The surface energy and density of states near the Fermi level of 16 films with (101) faces are collected here. Each value is the result of a calculation with PBEsol in GPAW.

| crystal | crystal structure | film | surface energy (J/m²) | DOS within 0.2 eV of the Fermi level (states/eV per atom) |
|---|---|---|---|---|
| Ta2Be(101) | I4/mcm | 3.8 Å | 3.0 | 1.05 |
| FeNi(101) | P4/mmm | 10.1 Å | 2.5 | 0.88 |
| ScGa4Mo2(101) | I4/mmm | 8.2 Å | 1.6 | 0.54 |
| CoNiSi4(101) | P4/mmm | 12.3 Å | 1.6 | 0.26 |
| Al4CuPt(101) | P4/mmm | 10.1 Å | 1.4 | 0.40 |
| Al2Cu(101) | I4/mcm | 11.3 Å | 1.3 | 0.38 |
| FeGe2(101) | I4/mcm | 7.5 Å | 1.3 | 0.59 |
| BaIr2P2(101) | I4/mmm | 7.5 Å | 1.0 | 0.26 |
| MnSn2(101) | I4/mcm | 10.3 Å | 1.0 | 0.61 |
| VSb2(101) | I4/mcm | 4.2 Å | 1.0 | 0.92 |
| CuO(101) | P4_2/mmc | 7.6 Å | 0.8 | 0.69 |
| BaCu2As2(101) | I4/mmm | 3.9 Å | 0.8 | 0.34 |
| AgO(101) | P4_2/mmc | 5.6 Å | 0.5 | 0.43 |
| TlNi2Se2(101) | I4/mmm | 7.3 Å | 0.5 | 0.99 |
| YTi2S4I(101) | P4/mmm | 8.3 Å | 0.1 | 0.58 |
| CsK(101) | P4/mmm | 11.7 Å | 0.1 | 0.94 |

The surface energy does not follow the density of states near the Fermi level in any consistent way here.